**Values of minimum optical phonon frequency, mean nearest-neighbour distance and maximum zone-centre phonon frequency without LO shift across crystals of space group R-3m**

For 12 crystals of space group R-3m, the minimum optical phonon frequency, mean nearest-neighbour distance and maximum zone-centre phonon frequency without LO shift were calculated with PET-OMat-S using UPET and are given below. Unlike the other columns, the mean atomic mass comes directly from the formula, not from the calculations.

| crystal | min. optical phonon at Γ (cm⁻¹) | mean nearest-neighbour distance (Å) | max. phonon at Γ, no LO shift (cm⁻¹) | mean atomic mass (u) |
|---|---|---|---|---|
| MgFeO2 | 187.35 | 2.1475 | 510 | 28.0 |
| NaCoO2 | 182.10 | 2.0483 | 569 | 28.5 |
| ScOF | 174.34 | 2.1779 | 520 | 26.7 |
| AlNiCu2 | 93.49 | 2.5245 | 333 | 53.2 |
| HfNb4C5 | 92.03 | 2.2570 | 636 | 61.0 |
| Mn3Fe5Pt2 | 80.09 | 2.4104 | 267 | 83.4 |
| Ta6Al7 | 77.93 | 2.6526 | 509 | 98.0 |
| LaY | 60.33 | 3.6238 | 99 | 113.9 |
| In2TeN | 54.68 | 2.6435 | 156 | 92.8 |
| Co3Pb2 | 38.51 | 2.5773 | 206 | 118.2 |
| Sn6SbAs3 | 25.45 | 2.9577 | 118 | 105.9 |
| ZnPb3S4 | −49.39 | 2.8545 | 245 | 101.9 |

A higher minimum optical phonon frequency mostly goes with a smaller mean nearest-neighbour distance. Compared with Co3Pb2, Ta6Al7 has a higher minimum optical phonon frequency, 77.93 cm⁻¹ against 38.51 cm⁻¹, and nevertheless a larger mean nearest-neighbour distance, 2.6526 Å against 2.5773 Å. With 3.6238 Å, LaY shows the largest mean nearest-neighbour distance. NaCoO2 shows the smallest, with 2.0483 Å.

Any negative phonon frequency in the table corresponds to an imaginary mode and marks the structure as unstable in this form.